Calculated elastic constant C44, longitudinal speed of sound and elastic constant C33 of crystals of three elements

This table collects the elastic constant C44, longitudinal speed of sound and elastic constant C33 of 18 crystals of three elements. Each value was calculated in UPET 0.3.1 with PET-OMAD-S+D3(BJ).

\begin{tabular}{lrrrr}
\hline
crystal & structure & C44 (GPa) & longitudinal speed of sound (km/s) & C33 (GPa) \\
\hline
ZnCdSe2 & P3m1 & 16.4 & 3.854 & 107 \\
In5BiSb4 & R3m & 17.2 & 3.304 & 79 \\
BiPS4 & I-4 & 19.3 & 3.797 & 45 \\
AlIn2Sb3 & P3m1 & 19.7 & 3.767 & 88 \\
LiGaSe2 & P-3m1 & 20.2 & 4.026 & 74 \\
Zn3Te2Se & P3m1 & 20.4 & 3.950 & 117 \\
Ga2AsP & P3m1 & 33.3 & 5.184 & 165 \\
AlGeP & P3m1 & 36.5 & 6.234 & 155 \\
GaInAs2 & P-4m2 & 38.5 & 4.244 & 90 \\
Zn6SeS5 & P-4m2 & 45.1 & 5.165 & 104 \\
GeSn3O8 & R-3 & 97.7 & 7.053 & 415 \\
AlInO3 & R3m & 107.0 & 7.344 & 325 \\
MgGeN2 & I-42d & 133.8 & 7.595 & 172 \\
ScInN2 & I4\_1/amd & 133.8 & 7.200 & 346 \\
GaAlN2 & R-3m & 136.2 & 9.123 & 584 \\
Si5GeC4 & I-4 & 145.9 & 9.296 & 266 \\
AlGa2N3 & I-4m2 & 147.8 & 7.910 & 272 \\
LuInN2 & I4\_1/amd & 150.0 & 5.748 & 364 \\
\hline
\end{tabular}

A crystal with a higher longitudinal speed of sound usually also has a higher elastic constant C44, with some exceptions. The comparison of MgGeN2 with LuInN2 departs from the trend: the longitudinal speed of sound is 7.595 km/s for MgGeN2 and 5.748 km/s for LuInN2, but the elastic constant C44 is 133.8 GPa and 150.0 GPa, so MgGeN2 has the lower value. With 9.296 km/s, the longitudinal speed of sound of Si5GeC4 is the highest in the table. That of In5BiSb4, 3.304 km/s, is the lowest.